What follows is a table of 15 crystals of space group Cm. The mean nearest-neighbour distance, density, formation energy and band gap in it were calculated at the r2SCAN level with VASP.

| crystal | mean nearest-neighbour distance (Å) | density (g/cm³) | formation energy (eV/atom) | band gap (eV) |
|---|---|---|---|---|
| Si3Sn5C2 | 2.226 | 5.60 | 0.505 | 0.000 |
| Si4GeSnC6 | 1.905 | 4.53 | 0.015 | 1.281 |
| MnCo2Ni4PtB8 | 1.939 | 8.72 | -0.210 | 0.000 |
| Si7GeC8 | 1.887 | 3.61 | -0.273 | 2.530 |
| InBN2 | 1.650 | 5.62 | -0.302 | 0.338 |
| Be5HgTe6 | 2.476 | 5.71 | -0.391 | 1.897 |
| TaNbMo2As8 | 2.578 | 8.39 | -0.422 | 0.000 |
| Al4Co2Ni | 2.420 | 5.53 | -0.449 | 0.000 |
| CdPb3Te2Se2 | 3.022 | 7.83 | -0.557 | 0.863 |
| Al4GaIn3N8 | 1.936 | 5.30 | -0.867 | 1.302 |
| Cs4Bi2AsCl3 | 3.121 | 3.83 | -1.215 | 0.239 |
| Zr2HfMoN4 | 2.241 | 9.05 | -1.319 | 0.000 |
| Zr4HfNbN6 | 2.248 | 8.49 | -1.858 | 0.000 |
| MgTiO3 | 1.936 | 4.06 | -3.164 | 2.962 |
| Y2SiGeO7 | 1.780 | 4.34 | -3.211 | 5.108 |

If you compare the band gap column with the formation energy column, there is no clear pattern between them in this set. The mean formation energy is 0.082 eV/atom for the 3 crystals that contain carbon and -1.164 eV/atom for all the others. Of all the entries, Y2SiGeO7 has the lowest formation energy (-3.211 eV/atom), while Si3Sn5C2 has the highest (0.505 eV/atom).